For this table we calculated the mean nearest-neighbour distance, density and formation energy of 11 crystals that contain silicon, using PBEsol as implemented in VASP. No calculation was needed for the mean atomic mass, because it is set by the formula of each crystal.

```
crystal             mean atomic mass (u)  mean nearest-neighbour distance (Å)  density (g/cm³)  formation energy (eV/atom)
TiTa2VSi4 (Pmm2)                    71.6                                 2.58             8.10                       -0.42
Pt2Ru2Si3Ge (Pm)                    93.6                                 2.42            10.86                       -0.65
SrSi2 (P4_132)                      47.9                                 2.66             3.48                       -0.41
TiNbSi4 (C2/m)                      42.2                                 2.49             4.90                       -0.59
NiPtSiGe (Pmn2_1)                   88.6                                 2.37            10.43                       -0.55
Co4NiSi10 (I4/m)                    38.4                                 2.30             5.08                       -0.58
Ta2Pt6Si (P-6)                     173.4                                 2.62            18.73                       -0.52
Ca2Si (P6_3/mmc)                    36.1                                 3.07             2.38                       -0.45
Ir4Si3Ge (Pmc2_1)                  115.7                                 2.43            13.37                       -0.62
Ti2Ta2NbVSi12 (C2)                  52.1                                 2.53             6.24                       -0.63
Si2SnCO8 (Imm2)                     26.2                                 1.58             4.40                       -1.81
```

The largest mean nearest-neighbour distance in this set belongs to Ca2Si (3.07 Å). The smallest belongs to Si2SnCO8 (1.58 Å). On the whole, mean nearest-neighbour distance and formation energy rise together here: a larger mean nearest-neighbour distance usually comes with a higher formation energy.

An example that goes the other way: the mean nearest-neighbour distance of Ti2Ta2NbVSi12 (2.53 Å) is larger than that of NiPtSiGe (2.37 Å), and still Ti2Ta2NbVSi12 has a lower formation energy, -0.63 eV/atom compared with -0.55 eV/atom. The same happens with Pt2Ru2Si3Ge and Co4NiSi10. Although Pt2Ru2Si3Ge has a larger mean nearest-neighbour distance than Co4NiSi10 (2.42 Å versus 2.30 Å), its formation energy of -0.65 eV/atom is lower than that of Co4NiSi10, which is -0.58 eV/atom.